Listed here are 13 crystals that contain oxygen with their volume per atom and density, calculated at the optB88-vdW+U level using VASP.

```
crystal             volume per atom (Å³)  density (g/cm³)
CdO (zinc blende)                 16.812             6.34
Ba2TiPbO6 (P4mm)                  14.909             6.97
CeSnO4 (P4/mmm)                   12.707             7.03
Mn3WO6 (R-3)                      12.203             6.05
KSrNb2O6 (P4/mmm)                 13.101             5.18
SnO2 (fluorite)                   11.276             7.40
TiNbO4 (Cmmm)                     11.377             4.98
MgGaInO4 (Imma)                   11.873             5.45
HfTiNb2O8 (Cmm2)                  12.235             6.11
Ba2SnPbO6 (P4/mmm)                15.497             7.46
In2O (Pn-3m)                      22.688             5.99
InGaZnO4 (Imma)                   11.587             6.43
HgO (zinc blende)                 18.439             9.75
```

The density is highest for HgO and lowest for TiNbO4, with values of 9.75 g/cm³ and 4.98 g/cm³. No clear trend links the densities in the table to the volumes per atom.

The density of a crystal equals its mean atomic mass divided by its volume per atom. With the mass in u and the volume in Å³, multiplying by 1.6605 gives the density in g/cm³. CdO and InGaZnO4 are almost alike in density, at 6.34 g/cm³ and 6.43 g/cm³, while their volume per atom differs clearly, being 16.812 Å³ for CdO and 11.587 Å³ for InGaZnO4.